# Crystals of three elements: Fermi velocity, net spin moment per atom and density of states near the Fermi level

This table collects 9 crystals of three elements together with their Fermi velocity, net spin moment per atom and density of states near the Fermi level. The values come from calculations with RPBE, run in Quantum ESPRESSO 7.5. The crystal structures themselves come from an earlier relaxation with PBEsol, a separate method. The mean atomic mass is worked out from the formula, not from the calculations.

| crystal | mean Fermi velocity (×10⁵ m/s) | mean atomic mass (u) | net moment per atom (μB) | DOS within 0.2 eV of the Fermi level (states/eV per atom) |
|---|---|---|---|---|
| NaVSe2 (R-3m) | 0.90 | 58 | 0.50 | 1.1 |
| Fe2PdPt (Pmmm) | 4.53 | 103 | 1.64 | 0.6 |
| Ni2PdPt (Pmmm) | 2.60 | 105 | 0.53 | 1.5 |
| FeCoPd (P3m1) | 2.43 | 74 | 1.59 | 1.2 |
| NaVS2 (R-3m) | 0.78 | 35 | 0.50 | 1.0 |
| GaCuO2 (P3m1) | 1.38 | 41 | 0.04 | 0.4 |
| NbVC2 (P-6m2) | 3.00 | 42 | 0.15 | 0.7 |
| CoNiCu2 (P4mm) | 3.47 | 61 | 0.54 | 0.7 |
| FeCoPt (Imm2) | 2.85 | 103 | 1.61 | 1.1 |

The largest net spin moment per atom belongs to Fe2PdPt (1.64 μB), and the smallest to GaCuO2 (0.04 μB). There is a tendency here: a higher mean atomic mass usually goes along with a larger net spin moment per atom. Here is one case that does not fit: the mean atomic mass is 105 u for Ni2PdPt and 74 u for FeCoPd, while the net spin moment per atom is 0.53 μB for Ni2PdPt and 1.59 μB for FeCoPd, so Ni2PdPt has the smaller net spin moment per atom of the two. For Ni2PdPt, the mean atomic mass is 105 u and the net spin moment per atom is 0.53 μB. For FeCoPt, the mean atomic mass is close at 103 u, but the net spin moment per atom is clearly different at 1.61 μB. We can split the table into two groups: 3 crystals that contain iron, with a mean net spin moment per atom of 1.61 μB, and the rest, with a mean of 0.38 μB.